Values of band gaps for crystals that contain oxygen

The table below lists the band gaps of 10 crystals that contain oxygen, calculated with LDA in FLEUR MaX-R8.1. The crystal structures were relaxed beforehand with r2SCAN. No calculation is involved in the mean atomic mass, which is obtained from the formula of each crystal.

```
crystal	structure	band gap (eV)	mean atomic mass (u)
Ba2TaInO6	Fm-3m	4.20	66.64
YAlO3	P6_3/mmc	3.60	32.78
Ba2LaTaO6	C2/m	3.53	69.05
SrSiO3	cubic perovskite	2.82	32.74
Ba3ZrSn2O9	P-3m1	2.67	58.98
In2O3	Ia-3	1.01	55.53
Li2NbVO6	Fm-3m	0.54	25.37
CuBiTeO	P4/nmm	0.00	104.03
TiO	P-62m	0.00	31.93
Co2CuPdO4	P2/m	0.00	43.98
```

Separating the 3 crystals that contain barium from the rest gives mean band gap values of 3.47 eV and 1.14 eV respectively. A trend linking the mean atomic mass to the band gap cannot be discerned among these values.